For 10 crystals of space group P6_3/mmc, the volume per atom, density and band gap were calculated with BEEF-vdW, using VASP 6.6.1, and the results are collected in the table.

| crystal | volume per atom (Å³) | density (g/cm³) | band gap (eV) |
|---|---|---|---|
| Pd | 15.8 | 11.2 | 0.00 |
| Ni3Sb | 13.2 | 9.4 | 0.00 |
| WTe2 | 27.0 | 9.0 | 0.90 |
| Co3Si | 10.5 | 8.1 | 0.00 |
| Ni3Si | 10.9 | 7.8 | 0.00 |
| MoTe2 | 26.9 | 7.2 | 0.87 |
| YAgO2 | 17.1 | 5.6 | 2.51 |
| Se2C | 17.3 | 5.4 | 0.00 |
| YCuO2 | 15.9 | 4.8 | 2.69 |
| Na2CO3 | 12.7 | 2.3 | 3.35 |

Crystals with a larger band gap tend to have a lower density. Compare WTe2 with Se2C: although WTe2 has the larger band gap, 0.90 eV as opposed to 0.00 eV, its density (9.0 g/cm³) is higher than that of Se2C (5.4 g/cm³). If only the 3 crystals that contain oxygen are taken, the mean band gap is 2.85 eV. For the crystals that remain it is 0.25 eV.